### Calculated Poisson's ratio and transverse speed of sound of crystals that contain ruthenium

This table gives Poisson's ratio and transverse speed of sound for 17 crystals that contain ruthenium. They were computed in the unnamed code at the PBEsol level.

| crystal | Poisson's ratio | transverse speed of sound (km/s) |
|---|---|---|
| PdRu (P4/mmm) | 0.2973 | 3.209 |
| TaAl3Ru2 (P4mm) | 0.2616 | 3.493 |
| RuMoGe (P-6m2) | 0.3239 | 3.124 |
| TiAl5Ru6 (Cmmm) | 0.2885 | 3.659 |
| Ta4CrRu3N4 (I4mm) | 0.2829 | 3.470 |
| Al4Co3Ni2Ru3 (P2/m) | 0.2841 | 3.656 |
| Al3CuRu2 (Cmmm) | 0.2677 | 3.752 |
| AlRhRuMo (P4mm) | 0.2853 | 3.591 |
| VFeRu2 (Heusler) | 0.3125 | 3.303 |
| Sc2TaNbRu4 (P4/nmm) | 0.2940 | 3.193 |
| AlCuRu2 (Heusler) | 0.3078 | 3.273 |
| Sc3Al3Ga2Ru (P-62m) | 0.2361 | 3.731 |
| Ti5Ru3 (P4/mmm) | 0.2835 | 3.547 |
| RhRu3 (P-6m2) | 0.2630 | 3.856 |
| CuRu3 (P4/mmm) | 0.2864 | 3.448 |
| TiTaAl2Ru4 (R-3m) | 0.2986 | 3.331 |
| Al7Ru (Cmmm) | 0.3449 | 3.171 |

Al7Ru has the highest Poisson's ratio, 0.3449, while Sc3Al3Ga2Ru has the lowest, 0.2361. A higher transverse speed of sound is, as a rule, accompanied by a lower Poisson's ratio. TiAl5Ru6 and Ta4CrRu3N4 go against this tendency. The transverse speed of sound of TiAl5Ru6 is higher (3.659 km/s against 3.470 km/s), yet its Poisson's ratio is higher: 0.2885 against 0.2829.